## Results on ionisation energy, electron affinity and minimum direct gap for films that contain sulfur

For 12 films that contain sulfur, ionisation energy, electron affinity and minimum direct gap were calculated with VASP 6.6.1 at the r2SCAN level, and the results are collected below. As input, the calculations used structures previously relaxed with PBEsol.

```json
[
  {"crystal": "CdZnS2(11-20)", "crystal structure": "–", "film": "8 Å, S at the surface", "ionisation energy (eV)": 6.4, "electron affinity (eV)": 3.7, "minimum direct gap (eV)": 2.7},
  {"crystal": "Pb3Te2S(100)", "crystal structure": "I4/mmm", "film": "8.9 Å", "ionisation energy (eV)": 4.8, "electron affinity (eV)": 3.9, "minimum direct gap (eV)": 1.0},
  {"crystal": "CuAgS(100)", "crystal structure": "Cmcm", "film": "7.8 Å", "ionisation energy (eV)": 5.7, "electron affinity (eV)": 3.9, "minimum direct gap (eV)": 1.8},
  {"crystal": "Ge4SnTe2S3(11-20)", "crystal structure": "R3m", "film": "8.1 Å", "ionisation energy (eV)": 4.9, "electron affinity (eV)": 4.0, "minimum direct gap (eV)": 1.0},
  {"crystal": "Mg3TeSeS(100)", "crystal structure": "Imm2", "film": "8.5 Å", "ionisation energy (eV)": 5.8, "electron affinity (eV)": 3.1, "minimum direct gap (eV)": 2.8},
  {"crystal": "BaCSNCl(010)", "crystal structure": "P2_1/m", "film": "6.9 Å", "ionisation energy (eV)": 5.6, "electron affinity (eV)": 1.3, "minimum direct gap (eV)": 4.3},
  {"crystal": "ZnPbS2(010)", "crystal structure": "Cm", "film": "3.7 Å", "ionisation energy (eV)": 5.7, "electron affinity (eV)": 2.8, "minimum direct gap (eV)": 2.9},
  {"crystal": "CaSO4(110)", "crystal structure": "F-43m", "film": "9.0 Å", "ionisation energy (eV)": 7.0, "electron affinity (eV)": 2.1, "minimum direct gap (eV)": 4.9},
  {"crystal": "Mg2SeS(11-20)", "crystal structure": "R-3m", "film": "5.6 Å", "ionisation energy (eV)": 4.8, "electron affinity (eV)": 3.8, "minimum direct gap (eV)": 1.0},
  {"crystal": "Zn2CdHgS4(010)", "crystal structure": "Cm", "film": "3.9 Å", "ionisation energy (eV)": 6.4, "electron affinity (eV)": 3.6, "minimum direct gap (eV)": 2.8},
  {"crystal": "MgCd3S4(010)", "crystal structure": "P2_1/m", "film": "7.6 Å", "ionisation energy (eV)": 5.4, "electron affinity (eV)": 4.4, "minimum direct gap (eV)": 0.9},
  {"crystal": "Pb6SeS5(010)", "crystal structure": "C2/m", "film": "18.9 Å", "ionisation energy (eV)": 4.3, "electron affinity (eV)": 4.0, "minimum direct gap (eV)": 0.3}
]
```

Among these crystals, CaSO4(110) has the largest minimum direct gap (4.9 eV) and Pb6SeS5(010) the smallest (0.3 eV). With some exceptions, the crystals whose electron affinity is larger show a smaller minimum direct gap. Against this trend, CuAgS(100) has a larger electron affinity than Mg2SeS(11-20) (3.9 eV and 3.8 eV), but its minimum direct gap of 1.8 eV is larger than the 1.0 eV of Mg2SeS(11-20).